### Computed bulk modulus, formation energy, Young's modulus and volume per atom for crystals of space group Cmmm that contain gallium

Using MACE at the MACE-MPA-0 level, the bulk modulus, formation energy, Young's modulus and volume per atom were worked out for 8 crystals of space group Cmmm that contain gallium, as the table shows.

```
crystal    bulk modulus (GPa)  formation energy (eV/atom)  Young's modulus (GPa)  volume per atom (Å³)
AlGaFe4B4               198.8                       −0.34                  320.4                 8.817
Mn4AlGaB4               210.6                       −0.42                  319.1                 9.154
Cr4AlGaB4               221.1                       −0.40                  356.8                 9.544
ScAlGa2N4               198.1                       −0.78                  273.3                 9.924
GaFe5                   174.0                       −0.06                  199.5                12.165
Ti2AlGa                 123.5                       −0.45                  179.7                15.866
BaCaGa8                  41.7                       −0.41                   54.0                22.190
LaGaInPd                 68.0                       −0.72                   75.9                23.491
```

Broadly, the crystals with the higher bulk moduli were also those with the higher Young's moduli. One exception was Mn4AlGaB4 compared with AlGaFe4B4. Its bulk modulus was higher, at 210.6 GPa versus 198.8 GPa, but its Young's modulus, at 319.1 GPa, was lower than the 320.4 GPa of AlGaFe4B4. Among the 5 crystals that contain aluminium, the Young's modulus averaged 289.9 GPa, against 109.8 GPa among the rest. The highest Young's modulus belonged to Cr4AlGaB4 (356.8 GPa), the lowest to BaCaGa8 (54.0 GPa). These results did not reveal which crystals could be made in practice. Some of them existed only on paper.